Point defects in crystals that contain oxygen: maximum gap near the Fermi level, distance to the site's neighbours and change in volume per atom

Using the unnamed code and r2SCAN+D3(BJ)-ATM, we calculated the maximum gap near the Fermi level, distance to the site's neighbours and change in volume per atom of 12 point defects in crystals that contain oxygen, and the table that follows lists them for each crystal.

| crystal | crystal structure | defect | max. gap near the Fermi level (eV) | mean distance to neighbours (Å) | change in volume (%) |
|---|---|---|---|---|---|
| KNbO3 | Amm2 | W-doped, cell of 30 atoms | 1.961 | 1.9360 | -2.42 |
| Cu2O | Pn-3m | 3.12% Be | 0.686 | 1.5185 | -1.12 |
| SrSiO3 | cubic perovskite | K-doped, cell of 40 atoms | 3.901 | 2.6052 | -0.14 |
| HfO2 | Pbca | 6.25% Zr | 4.506 | 2.1537 | 0.14 |
| Ba2LaSbO6 | R-3 | N-doped, cell of 40 atoms | 2.797 | 2.0414 | 0.52 |
| SrTiO3 | cubic perovskite | Ta-doped, cell of 40 atoms | 2.451 | 1.9624 | 1.40 |
| BaO | NiAs type | 2.78% Br | 2.892 | 3.0487 | 1.96 |
| NbAlO4 | C2/m | Se-doped, cell of 48 atoms | 2.779 | 2.2789 | 3.02 |
| MgZnO2 | Pmc2_1 | Y-doped, cell of 32 atoms | 2.619 | 2.1463 | 3.66 |
| SiO2 | I-42d | Se-doped, cell of 24 atoms | 4.807 | 2.2312 | 4.70 |
| LaTaO4 | Cmc2_1 | 6.25% Se | 2.815 | 2.5453 | 5.07 |
| GeO2 | Pbcn | P-doped, cell of 24 atoms | 1.193 | 2.0444 | 10.88 |

As a rule, though not without exceptions, the crystals whose distance to the site's neighbours is larger are also those whose maximum gap near the Fermi level is larger. Contrary to this tendency, BaO with 2.78% Br has a larger distance to the site's neighbours than Se-doped SiO2 (3.0487 Å against 2.2312 Å), while its maximum gap near the Fermi level is smaller (2.892 eV against 4.807 eV). With distances to the site's neighbours of 2.1537 Å and 2.1463 Å, HfO2 with 6.25% Zr and Y-doped MgZnO2 are practically alike in this respect, but their maximum gaps near the Fermi level of 4.506 eV and 2.619 eV are clearly apart.